### Table: formation energy and density of crystals of space group Imm2

Runs in MACE with MACE-MPA-0+D3(BJ) gave the formation energy and density of the 7 crystals of space group Imm2 listed in the table. The mean atomic mass in the table was not calculated in these runs. It follows from the formula.

```
crystal,mean atomic mass (u),formation energy (eV/atom),density (g/cm³)
Al2B3PN4,17,-0.873,3.308
AlGa2N3,35,-0.934,5.210
Al4GaN5,25,-1.360,3.862
TiAl2PbO6,41,-2.666,6.484
ZrAl2PbO6,45,-2.815,6.920
HfAl2PbO6,54,-2.840,8.284
AlGaInSb3,96,-0.074,5.213
```

In most cases, a crystal with a higher mean atomic mass also showed a higher density. Against this tendency, the density of AlGaInSb3 (5.213 g/cm³) was lower than that of ZrAl2PbO6 (6.920 g/cm³), even though AlGaInSb3 had the higher mean atomic mass (96 u against 45 u). Although the atoms of AlGaInSb3 were heavier on average, it was the less dense of the two. Its volume per atom was 30.6 Å³, compared with 10.8 Å³ for ZrAl2PbO6, and density is mean atomic mass divided by volume per atom. That explained it fully.